**Computed change in volume per atom and distance to the site's neighbours for point defects in crystals that contain sulfur**

For 7 point defects in crystals that contain sulfur, the table reports the change in volume per atom and distance to the site's neighbours as calculated with RPBE in SIESTA.

| crystal | crystal structure | defect | change in volume (%) | mean distance to neighbours (Å) |
|---|---|---|---|---|
| Cu2S3O12 | R-3 | Ni-doped, cell of 34 atoms | -2.48 | 1.967 |
| MgZn2SeS2 | P3m1 | P-doped, +1.5% biaxial strain in the (0001) plane, cell of 24 atoms | -0.04 | 2.388 |
| CdS | Imm2 | Mn-doped, −1% biaxial strain in the (110) plane, cell of 32 atoms | -0.77 | 2.428 |
| Cd2HgSeS2 | P3m1 | Al-doped, cell of 24 atoms | -1.04 | 2.444 |
| MgZn3S4 | Pmm2 | 12.5% P, +3% biaxial strain in the (001) plane | 1.00 | 2.472 |
| ZnCd5Se5S | Cm | 20% Au | -1.53 | 2.670 |
| CdHgTeS | Pmm2 | 25% Au, +2% biaxial strain in the (001) plane | -1.78 | 2.693 |

MgZn3S4 with 12.5% P shows the largest change in volume per atom in the table, at 1.00 %, while Ni-doped Cu2S3O12 shows the smallest change in volume per atom, at -2.48 %. The table reveals no clear link between the distance to the site's neighbours and the change in volume per atom. The mean change in volume per atom is -0.19 % for the 3 crystals that contain zinc and -1.52 % for all other entries. The distance to the site's neighbours hardly differs between Al-doped Cd2HgSeS2 and MgZn3S4 with 12.5% P, at 2.444 Å and 2.472 Å, while the change in volume per atom differs clearly, at -1.04 % and 1.00 %.